**Table of density and volume per atom for crystals of space group P-6m2 that contain phosphorus**

For 11 crystals of space group P-6m2 that contain phosphorus, the table gives the density and volume per atom. The values come from calculations with PBE, carried out in VASP.

```
crystal    density (g/cm³)  volume per atom (Å³)
Co4GeP               8.562                10.968
ScNi6AsP3            6.794                12.554
Nb4PC2S              6.941                13.717
TaNb2P3              7.959                15.985
Be3AlBi2P            5.933                20.109
Ti2P4S               2.728                21.890
Ti2P4Se              3.089                22.929
Ti2P4Te              3.332                24.723
Y4P2S3               3.824                24.785
SrCdP                4.906                26.064
SrSnP                4.609                28.501
```

The volume per atom mostly falls as the density rises. SrCdP and Ti2P4S form an exception. The density of SrCdP (4.906 g/cm³) is higher than that of Ti2P4S (2.728 g/cm³). Even so, the volume per atom of SrCdP (26.064 Å³) is larger than that of Ti2P4S (21.890 Å³). The atoms in SrCdP occupy more room than those in Ti2P4S. They are also heavier, with a mean mass of 77.0 u against 36.0 u. The mass difference is the larger effect, and it makes SrCdP the denser crystal. The volume per atom climbs steadily in the series Ti2P4S 21.890 Å³, Ti2P4Se 22.929 Å³, Ti2P4Te 24.723 Å³, in which one element descends its group.